## Table of maximum atomic spin moment and work function: films with (001) faces

The table below lists the maximum atomic spin moment and work function of 10 films with (001) faces, all calculated with PBE in SIESTA 5.4.2. The geometries used here come from an earlier relaxation with PBEsol.

| crystal | crystal structure | film | max. spin moment of an atom (μB) | work function (eV) |
|---|---|---|---|---|
| Ni(001) | – | 9 Å, Ni at the surface | 0.7 | 4.7 |
| Na2LiNi3O6(001) | P-1 | 12.4 Å | 0.8 | 3.3 |
| VO2(001) | P4_2/mnm | 4.2 Å | 0.8 | 4.6 |
| FeCo(001) | Imma | 4.0 Å | 2.8 | 4.6 |
| Co2Cu(001) | P2/m | 6.1 Å | 1.7 | 4.9 |
| MgMn2AlGe2(001) | – | 13 Å, Al at the surface | 2.2 | 4.5 |
| Mn2CoO3(001) | Immm | 13.4 Å | 4.5 | 3.4 |
| CoCu3(001) | Cmcm | 7.0 Å | 1.7 | 4.4 |
| MnFe2Ni3(001) | P2/m | 18.2 Å | 2.9 | 4.6 |
| Ti3O5(001) | Cmcm | 14.9 Å | 0.0 | 3.0 |

As far as this table goes, knowing the maximum atomic spin moment of a crystal tells one little about its work function. The work function is largest for Co2Cu(001) (4.9 eV) and smallest for Ti3O5(001) (3.0 eV).